# Computed gap between filled and empty levels, change in volume per atom and distance to the site's neighbours of antimony-doped crystals that contain bismuth

This table collects calculated gap between filled and empty levels, change in volume per atom and distance to the site's neighbours for 8 antimony-doped crystals that contain bismuth. The method throughout is PBEsol, and the program is VASP 6.6.1.

```
crystal     crystal structure                      defect  gap between filled and empty levels (eV)  change in volume (%)  mean distance to neighbours (Å)
Cs2AgBiBr6              Fm-3m  Sb-doped, cell of 40 atoms                                     0.827                −0.626                            2.792
Na3Bi                   Fm-3m  Sb-doped, cell of 32 atoms                                     0.000                −0.653                            3.250
NaSn2BiO6                  R3  Sb-doped, cell of 30 atoms                                     0.000                 1.602                            2.072
ZrCoBi           half-Heusler  Sb-doped, cell of 24 atoms                                     0.986                −0.681                            2.611
TlBiTeSe                  R3m  Sb-doped, cell of 28 atoms                                     0.000                −1.852                            3.168
Mg3Bi2                  P-3m1  Sb-doped, cell of 30 atoms                                     0.000                 1.458                            3.211
KBiF6                P4_2/mcm  Sb-doped, cell of 32 atoms                                     3.041                −1.178                            1.909
BaMg2Bi2                P-3m1  Sb-doped, cell of 30 atoms                                     0.653                −0.435                            2.908
```

As a rule, crystals with a larger gap between filled and empty levels have a smaller distance to the site's neighbours, though the tendency is not strict. Compare Sb-doped BaMg2Bi2 with Sb-doped NaSn2BiO6: the gap between filled and empty levels of Sb-doped BaMg2Bi2 is larger (0.653 eV against 0.000 eV), while its distance to the site's neighbours is larger (2.908 Å against 2.072 Å). This runs against the tendency.